# Table: density and lattice parameter c of crystals of space group R-3m that contain antimony

This entry records the density and lattice parameter c of 9 crystals of space group R-3m that contain antimony. The values came from PBE+D3(BJ) calculations run in GPAW 26.7.0. The column for mean atomic mass came from the chemical formula alone, not from any calculation.

\begin{tabular}{lrrr}
\hline
crystal & density (g/cm³) & c (Å) & mean atomic mass (u) \\
\hline
Bi3SbTe6 & 7.6 & 30.0817 & 151 \\
Sb2Te3 & 6.7 & 29.6973 & 125 \\
Bi3SbSe6 & 7.4 & 28.2719 & 122 \\
Sb2Te2Se & 6.5 & 29.2353 & 116 \\
Sb2TeSe2 & 6.3 & 28.5342 & 106 \\
Bi3SbS6 & 6.3 & 27.3208 & 94 \\
Sb2S3 & 4.8 & 27.1027 & 68 \\
K5CuSb2 & 3.0 & 27.7561 & 63 \\
Na5CuSb2 & 3.5 & 25.8592 & 53 \\
\hline
\end{tabular}

The lattice parameter c ranged from 25.8592 Å for Na5CuSb2 up to 30.0817 Å for Bi3SbTe6. In most cases, a crystal with a larger lattice parameter c also showed a higher mean atomic mass. One case ran the other way: Sb2Te2Se, with the larger lattice parameter c (29.2353 Å against 28.2719 Å for Bi3SbSe6), had a mean atomic mass of 116 u, lower than the 122 u of Bi3SbSe6. The mean lattice parameter c was 29.3871 Å among the 4 crystals that contain tellurium and 27.2621 Å among the rest. The series Bi3SbS6 27.3208 Å, Bi3SbSe6 28.2719 Å, Bi3SbTe6 30.0817 Å showed the lattice parameter c rising at each step down the group.